# Calculated density and volume per atom of crystals of space group P6_3/mmc

For 15 crystals of space group P6_3/mmc, the density and volume per atom listed here were calculated with MACE-MPA-0, using MACE. The mean atomic mass is given by the chemical formula alone and was not calculated.

```
crystal,density (g/cm³),mean atomic mass (u),volume per atom (Å³)
CoPdGe,9.7,79.3,13.6
Hf2CS,11.2,100.3,14.9
Sr3ReH7,4.5,41.5,15.4
Nb4VS8,4.8,52.2,18.1
Ti2In,6.3,70.2,18.5
KNbS2,4.0,49.0,20.4
CuSe,5.7,71.3,20.6
ScAs,3.9,59.9,25.8
Na2AgSn,4.3,68.1,26.3
BaSnS3,4.4,70.4,26.6
CsCoCl3,3.5,59.6,28.4
BaSn3,6.3,123.4,32.4
Cs3CuO,4.0,95.7,39.5
Rb3As,3.1,82.8,43.8
Rb3Sb,3.1,94.5,50.2
```

Where the density is higher, the volume per atom is usually smaller. Against this tendency, BaSn3 has a higher density than KNbS2 (6.3 g/cm³ against 4.0 g/cm³) but a larger volume per atom (32.4 Å³ against 20.4 Å³). Compared with KNbS2, BaSn3 has the larger volume per atom, yet its mean atomic mass of 123.4 u, against 49.0 u, is enough to make it the denser of the two.